### Crystals that contain bismuth: maximum zone-centre phonon frequency without LO shift and density

Below, maximum zone-centre phonon frequency without LO shift and density for 12 crystals that contain bismuth. All of it was calculated in SevenNet 0.13.0 at the SevenNet-0 level. Keep in mind that these calculations say nothing about whether each crystal can be made. Some are known only on paper.

```
crystal             max. phonon at Γ, no LO shift (cm⁻¹)  density (g/cm³)
Au3Bi2 (P-3m1)                                    106.50           13.413
Pb2Bi (P6/mmm)                                     55.58           10.783
InNi2CuBi (P3m1)                                  208.42            9.631
YPb2BiO6 (P4/mmm)                                 672.13            8.196
TiAlBi2O6 (P4/mmm)                                556.00            8.182
NaPb2BiO6 (P4mm)                                  605.83            7.423
GeBiSbTe4 (I-4m2)                                 103.65            6.425
Ca2TaBiO6 (P4/mmm)                                768.40            6.243
Sc2MnBiO6 (R3)                                    592.85            5.844
AlIn3Bi2P2 (P1)                                   386.76            5.718
Ca2TiBiO6 (Fm-3m)                                 764.12            5.149
Ca2NbBiO6 (Pmm2)                                  778.02            4.681
```

Looking at density, the range runs from 4.681 g/cm³ for Ca2NbBiO6 up to 13.413 g/cm³ for Au3Bi2. On the whole, the crystals with a higher maximum zone-centre phonon frequency without LO shift are the ones with a lower density.

Compare YPb2BiO6 and AlIn3Bi2P2. The maximum zone-centre phonon frequency without LO shift of YPb2BiO6 is higher (672.13 cm⁻¹ against 386.76 cm⁻¹), but its density is higher (8.196 g/cm³ against 5.718 g/cm³). The mean density is 5.358 g/cm³ for the 3 crystals that contain calcium and 8.402 g/cm³ for all the others.